# Summary of linear thermal expansion coefficient at 300 K and transverse speed of sound for crystals of three elements

The following table summarises linear thermal expansion coefficient at 300 K and transverse speed of sound for 18 crystals of three elements. The values were computed in Quantum ESPRESSO at the PBEsol level.

```
crystal,structure,linear thermal expansion at 300 K (×10⁻⁶/K),transverse speed of sound (km/s)
NaLiSe,half-Heusler,28,2.15
LiMgN,half-Heusler,13,5.88
AlCuPt2,P4/mmm,10,2.54
Sc4SbP3,Pm-3m,11,3.72
NbCu3Te4,P-43m,11,1.89
Al3As2N,Cmc2_1,4,3.63
NaAlGe,half-Heusler,17,3.22
CsRbBr2,P4/mmm,41,1.31
Ga2PN,P-4m2,5,3.65
Al3BN4,P-43m,3,6.62
SrMg2Sb2,P-3m1,14,2.53
RbLiSe,P4/nmm,29,1.97
Zr2CO,R-3m,7,4.16
NiCu2Hg,P4/mmm,15,2.20
GaCuSe2,I-42d,8,2.33
Sr3SnO,Pm-3m,15,2.80
ScAlAu2,Heusler,15,1.53
B3PN2,I-4m2,3,8.73
```

A mean linear thermal expansion coefficient at 300 K of 6 ×10⁻⁶/K is obtained for the 5 crystals that contain nitrogen, compared with 17 ×10⁻⁶/K for the rest. Crystals with a higher transverse speed of sound tend to have a smaller linear thermal expansion coefficient at 300 K, though not without exceptions. The tendency does not hold for NaAlGe compared with NbCu3Te4. With transverse speed of sound values of 3.22 km/s and 1.89 km/s, their linear thermal expansion coefficients at 300 K are 17 ×10⁻⁶/K and 11 ×10⁻⁶/K, so the linear thermal expansion coefficient at 300 K of NaAlGe is larger.